Calculated work function and surface energy for films that contain arsenic

Calculated with PBEsol in VASP, the work function and surface energy of 10 films that contain arsenic are collected in the table below.

<table>
<tr><th>crystal</th><th>crystal structure</th><th>film</th><th>work function (eV)</th><th>surface energy (J/m²)</th></tr>
<tr><td>SrAs(10-10)</td><td>P-62m</td><td>7.1 Å</td><td>2.917</td><td>0.9</td></tr>
<tr><td>NaAs(100)</td><td>P2_12_12_1</td><td>8.9 Å</td><td>3.439</td><td>0.5</td></tr>
<tr><td>Ga2InSb2As(100)</td><td>I-4m2</td><td>5.5 Å</td><td>4.391</td><td>0.2</td></tr>
<tr><td>TiAsTe(100)</td><td>Immm</td><td>3.5 Å</td><td>4.497</td><td>0.9</td></tr>
<tr><td>As3P(10-11)</td><td>R-3m</td><td>10.8 Å</td><td>4.547</td><td>0.3</td></tr>
<tr><td>EuRh2As2(100)</td><td>I4/mmm</td><td>4.0 Å</td><td>4.550</td><td>1.2</td></tr>
<tr><td>CoAs2(001)</td><td>P2_1/c</td><td>10.6 Å</td><td>4.847</td><td>1.2</td></tr>
<tr><td>Ni2AsP(010)</td><td>C2/m</td><td>8.7 Å</td><td>4.862</td><td>1.2</td></tr>
<tr><td>NiAs(11-20)</td><td>NiAs type</td><td>7.2 Å</td><td>4.988</td><td>1.2</td></tr>
<tr><td>TaAs2(110)</td><td>C2/m</td><td>12.5 Å</td><td>5.029</td><td>1.6</td></tr>
</table>

- Crystals with a larger work function mostly have a higher surface energy as well.
- As3P(10-11) and SrAs(10-10) run against this tendency: As3P(10-11) has the larger work function (4.547 eV against 2.917 eV), yet its surface energy is lower, 0.3 J/m² against 0.9 J/m².
- The work function ranges from 2.917 eV for SrAs(10-10) to 5.029 eV for TaAs2(110).
- TiAsTe(100) and As3P(10-11) have nearly the same work function, 4.497 eV and 4.547 eV, but clearly different surface energies: 0.9 J/m² and 0.3 J/m².